The table lists the elastic constant C33 and shear modulus of 10 crystals that contain silver. All values were calculated with PET-OMat-S in UPET.

| crystal | structure | C33 (GPa) | shear modulus (GPa) |
|---|---|---|---|
| AgAuI2 | R3m | 43 | 6 |
| Ag2Pb3 | P-3m1 | 61 | 8 |
| Ag3Se2 | P-42_1m | 73 | 10 |
| In3Ag5 | P-3m1 | 76 | 10 |
| Y2AgGe2 | P4/mbm | 134 | 46 |
| Al5CoAg2 | P-3m1 | 143 | 28 |
| CdNi2Ag2Ge | P-6m2 | 169 | 31 |
| AlAg | NiAs type | 175 | 27 |
| ZnAgPt2 | P4/mmm | 185 | 47 |
| CuAgPt | P3m1 | 234 | 54 |

Crystals with a higher shear modulus mostly have a higher elastic constant C33 as well. The trend has exceptions. One is Y2AgGe2. Its shear modulus is 46 GPa, above the 27 GPa of AlAg. But its elastic constant C33, 134 GPa, is lower than the 175 GPa of AlAg.